# Lattice parameter b and lattice parameter c in crystals of space group P2/m that contain oxygen

This table holds lattice parameter b and lattice parameter c of 8 crystals of space group P2/m that contain oxygen. Each value is a SevenNet-0+D3(BJ) result from SevenNet 0.13.0.

| crystal | b (Å) | c (Å) |
|---|---|---|
| ZrHf2TiO8 | 3.1785 | 9.590 |
| BaSrTl4O4 | 3.6800 | 9.514 |
| HfTi3O8 | 3.0331 | 9.333 |
| Mg4ZnCdO6 | 3.0499 | 7.525 |
| MgZn2O3 | 3.0259 | 7.399 |
| Nb2O5 | 3.8877 | 6.809 |
| CaCdH4O4 | 3.5766 | 6.157 |
| AlInCu2O4 | 3.0611 | 6.014 |

Here the lattice parameter c varies without a clear connection to the lattice parameter b.

Some of these crystals exist only on paper. Calculations like these cannot tell which of them can be made.